Maximum atomic spin moments across crystals that contain chromium

Here are 13 crystals that contain chromium with their maximum atomic spin moments. These values come from TPSS calculations run in VASP. The crystal structures were relaxed beforehand with PBE, not with the method used for these values. Unlike the other columns, the mean atomic mass is simply worked out from the formula.

```json
[
  {"crystal": "Mn3CrO6", "structure": "R3", "mean atomic mass (u)": 31, "max. spin moment of an atom (μB)": 4.0},
  {"crystal": "CrBrCl", "structure": "P4/nmm", "mean atomic mass (u)": 56, "max. spin moment of an atom (μB)": 3.8},
  {"crystal": "LiCrAsI", "structure": "P3m1", "mean atomic mass (u)": 65, "max. spin moment of an atom (μB)": 3.1},
  {"crystal": "LiCrAsCl", "structure": "P3m1", "mean atomic mass (u)": 42, "max. spin moment of an atom (μB)": 3.1},
  {"crystal": "ZnCr2S4", "structure": "spinel", "mean atomic mass (u)": 43, "max. spin moment of an atom (μB)": 2.9},
  {"crystal": "ZnCr2O4", "structure": "spinel", "mean atomic mass (u)": 33, "max. spin moment of an atom (μB)": 2.8},
  {"crystal": "CrBiO3", "structure": "P4mm", "mean atomic mass (u)": 62, "max. spin moment of an atom (μB)": 2.7},
  {"crystal": "Hf2CrN3", "structure": "I4/mmm", "mean atomic mass (u)": 75, "max. spin moment of an atom (μB)": 2.6},
  {"crystal": "Ti4Cr2CN", "structure": "P-3m1", "mean atomic mass (u)": 40, "max. spin moment of an atom (μB)": 2.4},
  {"crystal": "VCrS4", "structure": "I-4", "mean atomic mass (u)": 39, "max. spin moment of an atom (μB)": 2.3},
  {"crystal": "Ti2CrN3", "structure": "Immm", "mean atomic mass (u)": 32, "max. spin moment of an atom (μB)": 2.2},
  {"crystal": "CrCd2O4", "structure": "I4/mmm", "mean atomic mass (u)": 49, "max. spin moment of an atom (μB)": 1.9},
  {"crystal": "Cr2AsP", "structure": "Pmn2_1", "mean atomic mass (u)": 52, "max. spin moment of an atom (μB)": 1.0}
]
```

For these crystals, knowing the mean atomic mass doesn't tell you much about the maximum atomic spin moment. Whether every one of these crystals can be made is a separate question that these calculations do not answer. Some exist only on paper.